# How zinc vacancies compare in density of states near the Fermi level and maximum shift of a host atom

Here are 12 zinc vacancies, each with its density of states near the Fermi level and maximum shift of a host atom. The numbers come from calculations with PBEsol, run in VASP.

```
crystal	crystal structure	defect	DOS within 0.4 eV of the Fermi level (states/eV per atom)	max. shift of a host atom (Å)
ZnRu2Ge	P4/mmm	Zn vacancy, cell of 31 atoms	0.972	0.09
HfZn2	cubic Laves	Zn vacancy, cell of 23 atoms	0.949	0.08
ScTaZnRe	F-43m	Zn vacancy, cell of 31 atoms	0.657	0.13
ZnNi2Ge	Heusler	Zn vacancy, cell of 31 atoms	0.539	0.05
Zn3Pd	P-6m2	Zn vacancy (next to 12 Zn), cell of 35 atoms	0.348	0.06
ScZn12	I4/mmm	Zn vacancy (14-fold site), cell of 25 atoms	0.300	0.08
LiZn	CsCl type	Zn vacancy, cell of 31 atoms	0.299	0.19
ZnAg3	Cu3Au type	Zn vacancy, cell of 31 atoms	0.288	0.02
MgZn2	cubic Laves	Zn vacancy, cell of 23 atoms	0.279	0.08
Zn2AgAu	Heusler	Zn vacancy, cell of 31 atoms	0.258	0.17
ZnAu	CsCl type	Zn vacancy, cell of 31 atoms	0.247	0.05
Mg2ZnCuO4	P-6m2	Zn vacancy, cell of 31 atoms	0.246	0.22
```

Of all the crystals here, the Zn vacancy in ZnRu2Ge has the highest density of states near the Fermi level, at 0.972 states/eV per atom. The Zn vacancy in Mg2ZnCuO4 has the lowest, at 0.246 states/eV per atom. The density of states near the Fermi level and the maximum shift of a host atom do not follow each other in any obvious way. By density of states near the Fermi level, the Zn vacancy in ScZn12 and the Zn vacancy in LiZn are close to twins, at 0.300 states/eV per atom and 0.299 states/eV per atom. By maximum shift of a host atom, they are clearly apart, at 0.08 Å and 0.19 Å.